### Calculated maximum zone-centre phonon frequency without LO shift, elastic constant C11, estimated Vickers hardness and lattice parameter a of crystals with the zinc-blende structure

The table lists the maximum zone-centre phonon frequency without LO shift, elastic constant C11, estimated Vickers hardness and lattice parameter a of 19 crystals with the zinc-blende structure, calculated with PET-OMat-S in UPET.

| crystal | max. phonon at Γ, no LO shift (cm⁻¹) | C11 (GPa) | estimated Vickers hardness (GPa) | a (Å) |
|---|---|---|---|---|
| SiC | 777.2 | 384.23 | 28.01 | 4.376 |
| BP | 798.0 | 317.10 | 22.56 | 4.546 |
| AlN | 634.5 | 289.68 | 18.92 | 4.402 |
| BAs | 686.3 | 257.29 | 17.99 | 4.818 |
| GaN | 512.8 | 252.91 | 16.00 | 4.548 |
| SnC | 543.5 | 198.75 | 13.23 | 5.082 |
| InN | 433.8 | 162.39 | 8.35 | 5.051 |
| SiGe | 398.7 | 124.91 | 8.04 | 5.600 |
| GaP | 345.7 | 122.07 | 7.54 | 5.506 |
| AlP | 427.3 | 125.75 | 7.21 | 5.508 |
| AlAs | 347.4 | 103.61 | 6.03 | 5.733 |
| GaAs | 252.1 | 95.17 | 5.79 | 5.755 |
| SiSn | 336.6 | 87.60 | 5.52 | 6.072 |
| InP | 283.8 | 84.80 | 4.64 | 5.959 |
| GaSb | 211.5 | 74.32 | 4.54 | 6.216 |
| AlSb | 304.5 | 75.04 | 4.26 | 6.230 |
| GeSn | 221.2 | 67.76 | 4.08 | 6.214 |
| InAs | 198.8 | 72.17 | 3.95 | 6.192 |
| InSb | 161.4 | 50.10 | 2.47 | 6.634 |

On the whole, the maximum zone-centre phonon frequency without LO shift is higher where the elastic constant C11 is higher, although the tendency is not strict. One departure from this is found for GaAs compared with AlSb. The elastic constant C11 is higher for GaAs (95.17 GPa against 75.04 GPa), but the maximum zone-centre phonon frequency without LO shift is lower (252.1 cm⁻¹ against 304.5 cm⁻¹). A mean maximum zone-centre phonon frequency without LO shift of 225.8 cm⁻¹ is obtained for the 3 crystals that contain antimony, compared with 449.9 cm⁻¹ for the rest.